### Table of mean nearest-neighbour distance and transverse speed of sound for crystals of four elements

Calculations with PBEsol in VASP supply the mean nearest-neighbour distance and transverse speed of sound of the 7 crystals of four elements shown below.

```
crystal            mean nearest-neighbour distance (Å)  transverse speed of sound (km/s)
Y2SiGeO7 (Cm)                                    1.783                              3.44
Si3Ge2SnN8 (Pm)                                  1.784                              4.11
SrCaMn2O6 (Fm-3m)                                2.034                              4.60
Ba2SnPbO6 (Fm-3m)                                2.248                              3.19
Sr2CaSbN (P4/mmm)                                2.703                              3.10
Ba6GeSnO2 (Fm-3m)                                2.896                              2.20
Rb2Mg2SbP (P4mm)                                 3.017                              2.17
```

Of the crystals in the table, Rb2Mg2SbP has the largest mean nearest-neighbour distance, at 3.017 Å, and Y2SiGeO7 the smallest, at 1.783 Å. As a rule, the mean nearest-neighbour distance and the transverse speed of sound move in opposite directions in this table, although individual crystals may depart from this. An exception is found in SrCaMn2O6 and Y2SiGeO7. The mean nearest-neighbour distance of SrCaMn2O6 is larger (2.034 Å against 1.783 Å), but its transverse speed of sound, at 4.60 km/s, is higher than that of Y2SiGeO7, at 3.44 km/s.

These calculations leave open whether every crystal listed can be synthesised. Several of them exist only on paper.